The lattice parameter a, elastic constant C11 and bulk modulus of 9 crystals of space group F-43m that contain oxygen were calculated with PET-OMat-S in UPET 0.3.1 and are tabulated below.

| crystal | a (Å) | C11 (GPa) | bulk modulus (GPa) |
|---|---|---|---|
| SiGeO4 | 7.7202 | 156 | 126.94 |
| MgCo4NiO8 | 8.1362 | 242 | 192.37 |
| MgAl4CoO8 | 8.1752 | 261 | 183.44 |
| ZrSiO4 | 8.2923 | 121 | 103.12 |
| GeSnO4 | 8.4451 | 102 | 90.28 |
| ZnCr4CoO8 | 8.4844 | 253 | 170.63 |
| MgCr4CoO8 | 8.4856 | 248 | 167.60 |
| MgTi4CoO8 | 8.5341 | 211 | 145.08 |
| MgTi4NiO8 | 8.5490 | 198 | 152.57 |

In most cases the bulk modulus is higher where the elastic constant C11 is higher. Although the elastic constant C11 of ZnCr4CoO8 is higher than that of MgCo4NiO8 (253 GPa against 242 GPa), its bulk modulus is lower (170.63 GPa against 192.37 GPa). GeSnO4 has the lowest elastic constant C11 (102 GPa), and MgAl4CoO8 the highest (261 GPa).